**Minimum direct gaps of crystals that contain zirconium**

For 7 crystals that contain zirconium, the table gives the minimum direct gaps as calculated with PBE. The calculations were run in SIESTA. These values were computed on structures that had already been relaxed with PBEsol. Unlike the other columns, the mean atomic mass was not calculated but taken from the formula.

| crystal | mean atomic mass (u) | minimum direct gap (eV) |
|---|---|---|
| ZrHf3O8 (I-42m) | 62.89 | 4.401 |
| ZrHf2GeO8 (Amm2) | 54.07 | 2.607 |
| Sr2ZrGeO6 (Fm-3m) | 43.51 | 4.289 |
| Zr3GeO8 (Amm2) | 39.52 | 2.634 |
| ZrHfSi2O8 (C222) | 37.82 | 3.568 |
| Zr3SiO8 (R-3m) | 35.81 | 3.314 |
| ZrSiO4 (P2_1/m) | 30.55 | 4.214 |

Comparing the minimum direct gap with the mean atomic mass, there is no clear relation between them for this set of crystals.